We calculated the lattice parameter a and density of 7 crystals of space group Cmcm that contain nickel with LDA in SIESTA. The results are collected in the table below. Unlike the other columns, the mean atomic mass is fixed by the formula and needs no calculation.

| crystal | a (Å) | mean atomic mass (u) | density (g/cm³) |
|---|---|---|---|
| Al3NiCuIr | 4.2812 | 66 | 8.61 |
| ZrNi | 3.1951 | 75 | 8.02 |
| NiB | 2.8772 | 35 | 7.52 |
| Al3NiCuRh | 4.2267 | 51 | 6.74 |
| Ta2NiS5 | 3.3118 | 73 | 6.72 |
| Al3NiCuRu | 4.1916 | 51 | 6.71 |
| Al3CoNiCu | 4.1001 | 44 | 6.16 |

There is no clear trend linking the mean atomic mass to the lattice parameter a in this set of crystals.